The table below lists the band gaps of 15 crystals that contain aluminium, calculated with G0W0@PBE in VASP. All calculations start from structures previously relaxed with PBE. Unlike the other columns, the mean atomic mass comes from the formula alone, not from the calculations.

| crystal | band gap (eV) | mean atomic mass (u) |
|---|---|---|
| YScAl2N4 (Pm) | 3.2 | 30 |
| Sc2AlBiO6 (R3) | 3.7 | 42 |
| InAlN2 (P-6m2) | 1.5 | 42 |
| YAl2InN4 (P3m1) | 2.3 | 39 |
| AlGa2Sb3 (I-4m2) | 0.8 | 89 |
| Al2GaInN4 (I-4) | 3.1 | 37 |
| AlGaInAs3 (Imm2) | 1.0 | 73 |
| Al3SbAsP (Cm) | 1.6 | 51 |
| AlN (rock salt) | 6.0 | 20 |
| ScAlIn2N4 (P3m1) | 1.5 | 45 |
| Al2Ga3InP6 (Pm) | 2.2 | 47 |
| Ba2TaAlO6 (P4/mmm) | 2.4 | 58 |
| GaAl3N4 (P3m1) | 4.6 | 26 |
| ScAlCl6 (R-3) | 5.5 | 36 |
| Al2Ga3As4P (Cm) | 1.8 | 59 |

At the two ends of the band gap range stand AlN, at the top with 6.0 eV, and AlGa2Sb3, at the bottom with 0.8 eV. Crystals with a higher mean atomic mass tend to have a smaller band gap, though not without exceptions.

Ba2TaAlO6 goes against the trend when set beside InAlN2. Its mean atomic mass is higher, 58 u against 42 u, while its band gap is larger, 2.4 eV against 1.5 eV. For the other crystals the mean band gap is 3.1 eV, whereas the 3 crystals that contain arsenic average 1.5 eV.